For this exercise we take 11 crystals that contain niobium and tabulate their Poisson's ratio, volume per atom, Debye temperature and elastic constant C11. Every value was calculated with PET-OMat-S, using UPET.

```
crystal               Poisson's ratio  volume per atom (Å³)  elastic Debye temperature (K)  C11 (GPa)
Ta2Nb2WGe5 (R-3m)                0.39                 18.11                            231     195.56
Nb5As6 (P6_3/mcm)                0.29                 19.06                            308     144.21
Nb3AlCu2 (P4/mmm)                0.35                 15.72                            348     226.37
Ta3NbCo8 (P3m1)                  0.30                 12.65                            407     372.63
ZrHf3Nb2N6 (P3m1)                0.29                 11.54                            501     411.47
Hf3Nb3CN5 (P3m1)                 0.28                 11.48                            516     433.08
Ba2NbFeO6 (P4/mmm)               0.24                 13.98                            516     273.29
NbWSi3Ge (P4mm)                  0.21                 14.63                            531     282.02
HfTaNb2C4 (R3m)                  0.24                 11.62                            587     492.64
Ti2NbAl12Mo (P4/mmm)             0.21                 15.66                            596     187.66
ZrNb2CN2 (P3m1)                  0.28                 11.59                            616     433.87
```

As a general tendency, where the Debye temperature is higher, the Poisson's ratio is lower. This does not hold for every pair. Although the Debye temperature of ZrNb2CN2 (616 K) is higher than that of NbWSi3Ge (531 K), the Poisson's ratio of ZrNb2CN2 is higher: 0.28 against 0.21.